Calculated values of minimum direct gap and effective electron mass are reported here for 17 crystals of space group P3m1. All calculations used PBE as implemented in FLEUR. The geometries were taken from a previous relaxation with PBEsol.

```
crystal    minimum direct gap (eV)  electron mass (mₑ)
LuYO3                          4.4               0.796
SiC5                           3.2               0.426
ScAl2N3                        3.1               1.092
Sc2AlGaN4                      2.9               0.302
ScAlInN3                       2.3               0.542
ZnPbSeS                        1.6               0.418
ScInN2                         1.5               0.208
ZnBeTeSe                       1.4               0.156
HfSiC2                         1.3               0.338
Si3PbC4                        1.2               0.347
Pb2SeS                         1.1               0.297
Mg2ZnCdO4                      1.0               0.244
GaBP2                          1.0               0.326
GaBSbP                         0.9               0.389
Ga2InN3                        0.5               0.081
NaSbTe2                        0.4               0.159
MgCdHgTe3                      0.4               0.042
```

- Where the minimum direct gap is larger, the effective electron mass is usually larger too.
- Compared with GaBSbP, ScInN2 has a larger minimum direct gap (1.5 eV against 0.9 eV) but a smaller effective electron mass (0.208 mₑ against 0.389 mₑ), contrary to the tendency.
- A second exception is ZnBeTeSe against GaBP2: the minimum direct gap of ZnBeTeSe is larger (1.4 eV against 1.0 eV), yet its effective electron mass is smaller (0.156 mₑ against 0.326 mₑ).